# Table of Young's modulus, elastic constant C12 and formation energy, crystals of space group Pm-3

Listed: Young's modulus, elastic constant C12 and formation energy of 12 crystals of space group Pm-3. All values were calculated with SevenNet-0 in SevenNet.

| crystal | Young's modulus (GPa) | C12 (GPa) | formation energy (eV/atom) |
|---|---|---|---|
| Nb6GaPt | 130 | 133.66 | −0.292 |
| Zr6ZnPt | 39 | 93.07 | −0.282 |
| AlPtMo6 | 231 | 151.18 | −0.265 |
| V6SiSn | 143 | 131.71 | −0.245 |
| V6GeSn | 132 | 134.19 | −0.195 |
| Zr6ZnPd | 46 | 85.07 | −0.190 |
| V6SnSb | 126 | 121.68 | −0.103 |
| V6AlSn | 124 | 115.85 | −0.098 |
| Zr6ZnCu | 48 | 75.48 | −0.055 |
| Nb6GaPb | 132 | 129.98 | −0.045 |
| Zr6ZnCo | 45 | 73.80 | −0.023 |
| V6SnPb | 114 | 109.78 | 0.110 |

The elastic constant C12 of AlPtMo6, 151.18 GPa, is the highest elastic constant C12 in the table. At the other end stands Zr6ZnCo with 73.80 GPa. A higher elastic constant C12 tends to go with a higher Young's modulus, though not in every case. Zr6ZnPt and Zr6ZnCu run against this. Zr6ZnPt has the higher elastic constant C12 (93.07 GPa against 75.48 GPa), but its Young's modulus, 39 GPa, is lower than the 48 GPa of Zr6ZnCu. Averaged over the 4 crystals that contain zirconium, the elastic constant C12 is 81.85 GPa. Over the remaining crystals it is 128.50 GPa.